### Calculated band gap, Young's modulus and elastic constant C12 for crystals that contain oxygen

Below are the band gap, Young's modulus and elastic constant C12 of 17 crystals that contain oxygen. The calculations used r2SCAN as implemented in the unnamed code.

| crystal | band gap (eV) | Young's modulus (GPa) | C12 (GPa) |
|---|---|---|---|
| MgSiO3 (R-3) | 7.10 | 333 | 152.39 |
| MgGeO3 (R-3) | 4.86 | 272 | 144.85 |
| Li2NbSbO6 (R-3) | 3.43 | 264 | 55.02 |
| Ba3Hf2SnO9 (P4/mmm) | 3.40 | 264 | 87.20 |
| Rb2KTa3O9 (P3m1) | 2.83 | 119 | 103.79 |
| SrTiO3 (I4/mcm) | 2.31 | 258 | 90.59 |
| BaTi2PbO6 (Fm-3m) | 2.21 | 278 | 122.37 |
| Y2O3 (P-4m2) | 2.08 | 127 | 109.49 |
| BiVO4 (P4/nbm) | 1.64 | 130 | 98.23 |
| BaSnO2 (P4mm) | 1.28 | 60 | 87.43 |
| WO3 (ReO3 type) | 0.94 | 351 | 50.23 |
| Cu2O (Pn-3m) | 0.79 | 22 | 121.37 |
| IrO2 (Pa-3) | 0.00 | 406 | 237.61 |
| Ti2Pb2O5 (P4/mmm) | 0.00 | 140 | 143.38 |
| NbO2 (rutile) | 0.00 | 274 | 262.28 |
| Sr2MgBiO6 (Fm-3m) | 0.00 | 149 | 65.02 |
| Sr2HfNbO6 (P4/mmm) | 0.00 | 242 | 82.50 |

The elastic constant C12 is highest for NbO2, at 262.28 GPa, and lowest for WO3, at 50.23 GPa. No clear trend links the elastic constant C12 to the Young's modulus across these crystals.